This page lists the shear modulus and lattice parameter b of 7 crystals of space group Amm2 that contain phosphorus. I calculated all values with r2SCAN in the unnamed plane-wave code.

| crystal | shear modulus (GPa) | b (Å) |
|---|---|---|
| In4SbAsP2 | 28 | 8.6585 |
| In4As3P | 30 | 8.5680 |
| GaIn3As2P2 | 35 | 8.3250 |
| GaIn3P4 | 38 | 8.1969 |
| Ga4SbAsP2 | 47 | 8.0269 |
| Al4As3P | 47 | 7.9585 |
| Al4AsP3 | 50 | 7.8176 |

I see a general tendency for a higher shear modulus to go with a smaller lattice parameter b.